Calculated work function and mean nearest-neighbour distance across films with (001) faces

This table gathers 14 films with (001) faces and gives the work function and mean nearest-neighbour distance of each, as PBEsol predicts them in GPAW 26.7.0.

```
crystal	crystal structure	film	work function (eV)	mean nearest-neighbour distance (Å)
Ir(001)	fcc	21.1 Å	5.67	2.68
RhGe(001)	Pnma	12.9 Å	4.63	2.45
MnAlGe(001)	–	12 Å, Al at the surface	4.62	2.56
ZnCu2(001)	Cmcm	9.2 Å	4.55	2.52
RhTe2(001)	Pa-3	12.9 Å	4.54	2.61
HfC(001)	rock salt	11.6 Å	4.26	2.27
LuYAs2(001)	–	12 Å, Lu at the surface	4.23	2.81
MnSe(001)	rock salt	10.5 Å	4.13	2.58
In(001)	Cmce	12.6 Å	4.04	2.89
MgAl2Cu(001)	Cmcm	7.1 Å	4.03	2.50
TiNiSi2(001)	Pmmn	4.8 Å	3.95	2.36
ZrNi(001)	Cmcm	6.0 Å	3.91	2.55
Sr5Si8Pb2(001)	–	8 Å, Pb at the surface	3.70	2.68
Hf2TaC3(001)	I4/mmm	6.8 Å	3.44	2.22
```

This set of crystals reveals no clear connection between the mean nearest-neighbour distance and the work function. Between Hf2TaC3(001), at 3.44 eV, and Ir(001), at 5.67 eV, lie the work functions of all the other crystals.